Mean nearest-neighbour distance and formation energy for crystals that contain carbon

Calculations with rev-vdW-DF2 in Quantum ESPRESSO 7.5 supplied the mean nearest-neighbour distance and formation energy shown here for 17 crystals that contain carbon. The mean atomic mass needs no calculation beyond the formula itself.

```
crystal	mean nearest-neighbour distance (Å)	formation energy (eV/atom)	mean atomic mass (u)
GePb3C2 (P3m1)	2.386	1.17	119.7
ZnC2S4 (P2_1/c)	1.731	0.00	31.1
Si5SnPbC5 (P3m1)	2.008	-0.10	43.9
NbSi3Ge2C2 (P3m1)	2.145	0.13	43.3
Si3Sn2Pb2C3 (P3m1)	2.172	0.36	77.2
Si4GePb2C5 (P3m1)	2.019	0.34	55.0
SiC (P6_3/mmc)	1.791	0.26	20.0
GePb2C (P3m1)	2.580	0.96	124.8
SiSnC2 (R3m)	1.825	0.60	42.7
Hf2Si4Ge3C3 (P3m1)	2.110	0.11	60.3
Ge2PbC (P3m1)	2.245	0.53	91.1
SnC (P6_3/mmc)	2.074	1.30	65.4
Nb4Ge3Pb4C5 (P3m1)	2.329	0.76	92.4
Si7GeC6 (R3m)	1.930	-0.11	24.4
TaSi5Ge3C3 (P3m1)	2.156	0.16	47.9
NbSi4Ge4C (R3m)	2.269	0.34	50.8
GePb4C3 (P3m1)	2.371	1.25	117.2
```

At 2.580 Å, the mean nearest-neighbour distance of GePb2C is the largest listed. ZnC2S4 sits at the other end with 1.731 Å. Sorting by mean atomic mass shows a tendency: the higher the mean atomic mass, the larger the mean nearest-neighbour distance, with some departures. Consider Si4GePb2C5 and NbSi3Ge2C2. Although the mean atomic mass of Si4GePb2C5 is higher (55.0 u against 43.3 u), its mean nearest-neighbour distance is smaller: 2.019 Å against 2.145 Å.